Calculations with r2SCAN in GPAW provide the effective electron mass and band gap of 6 crystals that contain selenium, which are set out in the table below. The crystal structures used in these calculations had previously been relaxed with PBEsol. The column of mean atomic masses stands apart from the rest, as these values follow from the formula rather than from the calculations.

<table>
<tr><th>crystal</th><th>structure</th><th>mean atomic mass (u)</th><th>electron mass (mₑ)</th><th>band gap (eV)</th></tr>
<tr><td>BeCd3Se2S2</td><td>P3m1</td><td>71</td><td>0.166</td><td>1.4</td></tr>
<tr><td>MgCd3Te2Se2</td><td>Pm</td><td>97</td><td>0.127</td><td>1.0</td></tr>
<tr><td>Al2GaInSe6</td><td>R3</td><td>71</td><td>0.082</td><td>0.8</td></tr>
<tr><td>RbAuSe</td><td>Cmcm</td><td>120</td><td>0.376</td><td>2.1</td></tr>
<tr><td>Cs4SeS4</td><td>P-43m</td><td>82</td><td>2.376</td><td>1.6</td></tr>
<tr><td>Cd4SeS3</td><td>P3m1</td><td>78</td><td>0.139</td><td>1.2</td></tr>
</table>

Looking across the table, the effective electron mass is mostly larger where the band gap is larger, even if this does not hold for every pair of crystals. RbAuSe runs against this tendency: its band gap of 2.1 eV is larger than that of Cs4SeS4 (1.6 eV), yet its effective electron mass, 0.376 mₑ, is smaller than the 2.376 mₑ found for Cs4SeS4. The largest band gap in the table is found for RbAuSe, namely 2.1 eV, and the smallest for Al2GaInSe6, namely 0.8 eV.